## Computed Grüneisen parameter and refractive index for crystals of four elements

Using VASP at the PBEsol level, I obtained the Grüneisen parameter and refractive index for 6 crystals of four elements, as tabulated below.

```json
[
  {"crystal": "K4Mg4SbP3", "structure": "I4mm", "Grüneisen parameter at 300 K": 1.2, "long-wavelength refractive index": 2.557},
  {"crystal": "TiCd2SnO6", "structure": "R3", "Grüneisen parameter at 300 K": 1.3, "long-wavelength refractive index": 2.329},
  {"crystal": "K4Li4Te3S", "structure": "I4mm", "Grüneisen parameter at 300 K": 1.4, "long-wavelength refractive index": 2.099},
  {"crystal": "Na3Sc2InS6", "structure": "C2/m", "Grüneisen parameter at 300 K": 1.4, "long-wavelength refractive index": 2.508},
  {"crystal": "YScIn2N4", "structure": "R-3m", "Grüneisen parameter at 300 K": 1.9, "long-wavelength refractive index": 3.005},
  {"crystal": "BaCuSF", "structure": "P4/nmm", "Grüneisen parameter at 300 K": 2.1, "long-wavelength refractive index": 2.398}
]
```

Within this table, the Grüneisen parameter and the refractive index appear to be unrelated. The mean refractive index is 2.335 for the 3 crystals that contain sulfur and 2.630 for those that do not.